# Formation energy and Fermi velocity of crystals that contain rhodium

Values of formation energy and Fermi velocity for 12 crystals that contain rhodium follow. They were calculated with r2SCAN in GPAW.

| crystal | formation energy (eV/atom) | mean Fermi velocity (×10⁵ m/s) |
|---|---|---|
| Rh2P (antifluorite) | −0.801 | 8.78 |
| LiAl2Rh (Heusler) | −0.737 | 8.51 |
| LiZn2Rh (Heusler) | −0.418 | 9.09 |
| RhRu3 (Pmm2) | 0.008 | 5.22 |
| AlRh (CsCl type) | −1.147 | 5.99 |
| AlAgPtRh (Pmmm) | −0.409 | 3.85 |
| CuRh2Sn (Heusler) | −0.368 | 5.37 |
| Al2Rh (P4/mmm) | −0.746 | 7.62 |
| NbRh (P4/mmm) | −0.461 | 6.25 |
| NiPt2Rh (P3m1) | 0.017 | 3.56 |
| Ta3Rh (Cu3Au type) | −0.056 | 3.83 |
| CoCuRhIr (P3m1) | 0.018 | 5.08 |

On the whole, the formation energy is lower where the Fermi velocity is higher. Compared with AlRh, LiZn2Rh has the higher Fermi velocity (9.09 ×10⁵ m/s against 5.99 ×10⁵ m/s), yet its formation energy of −0.418 eV/atom is higher than the −1.147 eV/atom of AlRh. The highest Fermi velocity belongs to LiZn2Rh, at 9.09 ×10⁵ m/s. The lowest Fermi velocity belongs to NiPt2Rh, at 3.56 ×10⁵ m/s.